### Computed mean nearest-neighbour distance, minimum direct gap and density for a set of crystals that contain gallium

For 16 crystals that contain gallium we collect here the mean nearest-neighbour distance, minimum direct gap and density, obtained from calculations with PBEsol in VASP 6.6.1.

<table>
<tr><th>crystal</th><th>mean nearest-neighbour distance (Å)</th><th>minimum direct gap (eV)</th><th>density (g/cm³)</th></tr>
<tr><td>AlGa4In2As7 (Imm2)</td><td>2.4959</td><td>0.2</td><td>5.186</td></tr>
<tr><td>GaInAsP (I2_12_12_1)</td><td>2.4439</td><td>0.4</td><td>5.036</td></tr>
<tr><td>Al5GaSb4P2 (Cm)</td><td>2.5169</td><td>0.4</td><td>4.015</td></tr>
<tr><td>Al2GaSb2P (Imm2)</td><td>2.4709</td><td>0.5</td><td>4.259</td></tr>
<tr><td>Sr2NbGaN4 (P4mm)</td><td>2.0810</td><td>0.5</td><td>5.505</td></tr>
<tr><td>AlGa7As8 (P-4m2)</td><td>2.4531</td><td>0.6</td><td>5.088</td></tr>
<tr><td>Ga3Fe (P4_2/mnm)</td><td>2.3484</td><td>0.6</td><td>7.150</td></tr>
<tr><td>Ga2Se3 (Imm2)</td><td>2.3834</td><td>0.6</td><td>5.125</td></tr>
<tr><td>AlGaTlP3 (Imm2)</td><td>2.4060</td><td>0.8</td><td>4.888</td></tr>
<tr><td>Zn4Ga2O7 (P6_3/mmc)</td><td>1.9568</td><td>0.9</td><td>5.833</td></tr>
<tr><td>ScGaIn2N4 (R3m)</td><td>2.2360</td><td>1.3</td><td>7.267</td></tr>
<tr><td>Al3Ga2As5 (C2)</td><td>2.4555</td><td>1.3</td><td>4.327</td></tr>
<tr><td>GaIn3H12 (R-3m)</td><td>1.8405</td><td>1.8</td><td>2.846</td></tr>
<tr><td>Li2Ga2TeS3 (C2)</td><td>2.3574</td><td>2.5</td><td>3.597</td></tr>
<tr><td>Al2GaN3 (Immm)</td><td>2.0303</td><td>2.8</td><td>5.290</td></tr>
<tr><td>Y2VGaO7 (Cm)</td><td>1.8443</td><td>3.0</td><td>4.342</td></tr>
</table>

Crystals with a larger mean nearest-neighbour distance mostly show a smaller minimum direct gap, even if a few do not follow this pattern. A counterexample is provided by Al3Ga2As5 and Sr2NbGaN4. With a mean nearest-neighbour distance of 2.4555 Å, Al3Ga2As5 lies above Sr2NbGaN4 at 2.0810 Å, but its minimum direct gap, at 1.3 eV, is larger than the 0.5 eV found for Sr2NbGaN4. Likewise, Li2Ga2TeS3 and Zn4Ga2O7 do not follow the general pattern: the mean nearest-neighbour distance is larger for Li2Ga2TeS3 (2.3574 Å) than for Zn4Ga2O7 (1.9568 Å), while the minimum direct gap is larger for Li2Ga2TeS3 (2.5 eV) than for Zn4Ga2O7 (0.9 eV).